Here are 11 crystals that contain lutetium with their band gaps, calculated with PBE using CP2K. Relaxation of the structures was done earlier, with r2SCAN. Unlike the other columns, the mean atomic mass is simply worked out from the formula.

| crystal | band gap (eV) | mean atomic mass (u) |
|---|---|---|
| LuNbO4 (Cmmm) | 2.23 | 55 |
| LaLuAl2O6 (P-3m1) | 3.35 | 46 |
| LuTe2 (P4/nmm) | 0.00 | 143 |
| LuScAlN3 (Imm2) | 0.41 | 48 |
| LuInPd (P-62m) | 0.00 | 132 |
| LuPO4 (I4_1/amd) | 6.12 | 45 |
| Lu3Sc5Te (P-62m) | 0.00 | 97 |
| Lu2YAlN4 (R3m) | 0.20 | 65 |
| LaLuRu6Si4 (P6/mmm) | 0.00 | 86 |
| LuTaO4 (Cmmm) | 2.71 | 70 |
| Lu5Sc3Te (P-62m) | 0.00 | 126 |

Averaged over the 4 crystals that contain oxygen, the band gap comes to 3.60 eV. For the rest it is 0.09 eV. On the whole, the mean atomic mass falls as the band gap rises in this table. LuTaO4 doesn't follow this. Its band gap is larger than that of LuScAlN3 (2.71 eV against 0.41 eV), yet its mean atomic mass, 70 u, is higher than the 48 u of LuScAlN3.

Keep in mind that PBE tends to give band gaps smaller than those measured.